This table covers 16 crystals that contain zinc. Its columns hold the effective electron mass, effective hole mass and volume per atom, which we obtain from WC calculations in SIESTA.

```
crystal	electron mass (mₑ)	hole mass (mₑ)	volume per atom (Å³)
ZnCdGe2O6 (R3)	0.195	2.263	10.746
ZnCO3 (R-3c)	0.703	1.666	9.303
SrZnO2 (Cmcm)	0.302	1.011	13.665
Na2ZnS2 (P2_1/c)	0.244	0.721	21.083
MgZn3O4 (Amm2)	0.221	0.692	12.350
Mg2ZnCdSeS3 (Cm)	0.187	0.483	23.154
Mg3ZnSe4 (P3m1)	0.162	0.447	25.743
ZnGeN2 (I-42d)	0.169	0.390	11.451
Zn3CdHgS5 (R3m)	0.120	0.355	21.754
ZnCd2HgS4 (P1)	0.110	0.309	23.175
Zn3CdO4 (P-43m)	0.081	0.252	12.793
Zn7Te5SeS (Cm)	0.101	0.219	25.622
Zn3HgSe2S2 (Amm2)	0.084	0.212	22.878
ZnCd3TeSeS2 (Pm)	0.085	0.199	26.821
Zn2Cd3Te5 (R3m)	0.067	0.178	32.062
Zn2AsI (R3m)	0.073	0.116	26.960
```

The effective hole mass and the volume per atom mostly move in opposite directions in this table. Compare Mg2ZnCdSeS3 and Zn3CdO4. The effective hole mass of Mg2ZnCdSeS3 is larger, 0.483 mₑ against 0.252 mₑ, but its volume per atom is larger: 23.154 Å³ against 12.793 Å³. On average, the volume per atom is 11.771 Å³ for the 5 crystals that contain oxygen and 23.700 Å³ for the others. We find the largest volume per atom for Zn2Cd3Te5, at 32.062 Å³, and the smallest volume per atom for ZnCO3, at 9.303 Å³.